**Band gaps of crystals of three elements**

Using LDA as implemented in GPAW 26.7.0, the band gaps of 8 crystals of three elements were calculated. The results are shown below. The calculations start from structures that had been relaxed beforehand with PBE. The mean atomic mass is taken from the formula of each crystal, not from the calculations.

| crystal | mean atomic mass (u) | band gap (eV) |
|---|---|---|
| SrMgI4 (R-3m) | 103.3 | 1.525 |
| SrSnO3 (Imma) | 50.9 | 1.422 |
| Sc2GeS4 (I-4m2) | 41.5 | 0.514 |
| Sn3Pb4Te7 (C2/m) | 148.4 | 0.308 |
| Al4CoNi (I422) | 37.6 | 0.000 |
| PdPtGe (P-62m) | 124.7 | 0.000 |
| YGa5Co (P4/mmm) | 70.9 | 0.000 |
| TiGa5Co (P4/mmm) | 65.1 | 0.000 |

Averaged over the 3 crystals that contain cobalt, the band gap is 0.000 eV, compared with 0.754 eV for the rest. No clear connection between the band gap and the mean atomic mass can be seen among these crystals.